The following table contains the density and shear modulus of 8 crystals that contain hafnium. None of the values are measured. They were obtained from calculations with r2SCAN+rVV10 in the unnamed code.

| crystal | density (g/cm³) | shear modulus (GPa) |
|---|---|---|
| HfTiCl8 (P2) | 3.293 | 9 |
| HfZnGe2O5 (P3m1) | 5.864 | 18 |
| HfPt3Se8 (C2/m) | 8.370 | 19 |
| ZrHf2TiS8 (P2/m) | 4.787 | 27 |
| HfGeSn2O8 (Pm) | 6.630 | 47 |
| Lu2Hf2O7 (Fd-3m) | 9.859 | 104 |
| HfAl2PbO6 (P4/mmm) | 8.848 | 138 |
| HfIr3 (Cu3Au type) | 20.665 | 175 |

Of all the entries, HfTiCl8 shows the lowest density and HfIr3 the highest, with values of 3.293 g/cm³ and 20.665 g/cm³ respectively. In general, the density is higher where the shear modulus is higher, with some exceptions. A case that does not fit is that of ZrHf2TiS8 and HfZnGe2O5. The shear modulus is 27 GPa for ZrHf2TiS8 and 18 GPa for HfZnGe2O5, and the density is 4.787 g/cm³ and 5.864 g/cm³, so the crystal with the higher shear modulus here has the lower density.